### Computed mean nearest-neighbour distance and density for crystals of two elements

For 13 crystals of two elements I have computed the mean nearest-neighbour distance and density with MACE-MPA-0, using MACE. The results are collected in the table below. Note that only the mean atomic mass is not calculated here: it is determined by the formula.

| crystal | structure | mean nearest-neighbour distance (Å) | density (g/cm³) | mean atomic mass (u) |
|---|---|---|---|---|
| Ge5C7 | P3m1 | 1.8325 | 5.3 | 37 |
| VO2 | P2_1/c | 1.8716 | 4.7 | 28 |
| Si3C | R3m | 2.0240 | 2.7 | 24 |
| NbO2 | Pa-3 | 2.0950 | 6.2 | 42 |
| Nb6C5 | C2/m | 2.1528 | 7.6 | 56 |
| CoSi2 | I4/mmm | 2.3768 | 5.5 | 38 |
| RuAs2 | Pnnm | 2.4544 | 8.1 | 84 |
| Cu2Pt | P-3m1 | 2.5865 | 13.2 | 107 |
| Cu3Au | P-6m2 | 2.5945 | 11.5 | 97 |
| Ag2S | antifluorite | 2.7037 | 6.8 | 83 |
| NbW | Cmme | 2.7652 | 13.5 | 138 |
| CeTe | rock salt | 3.1807 | 6.9 | 134 |
| GdTl3 | Cu3Au type | 3.3930 | 11.6 | 193 |

By and large, mean nearest-neighbour distance and mean atomic mass move in the same direction in this table. A counterexample: Si3C (mean nearest-neighbour distance 2.0240 Å, mean atomic mass 24 u) and Ge5C7 (mean nearest-neighbour distance 1.8325 Å, mean atomic mass 37 u). The mean nearest-neighbour distance of Si3C is larger, yet its mean atomic mass is lower. A further exception concerns Ag2S and Cu2Pt: Ag2S has the larger mean nearest-neighbour distance (2.7037 Å against 2.5865 Å), yet its mean atomic mass of 83 u is lower than the 107 u of Cu2Pt.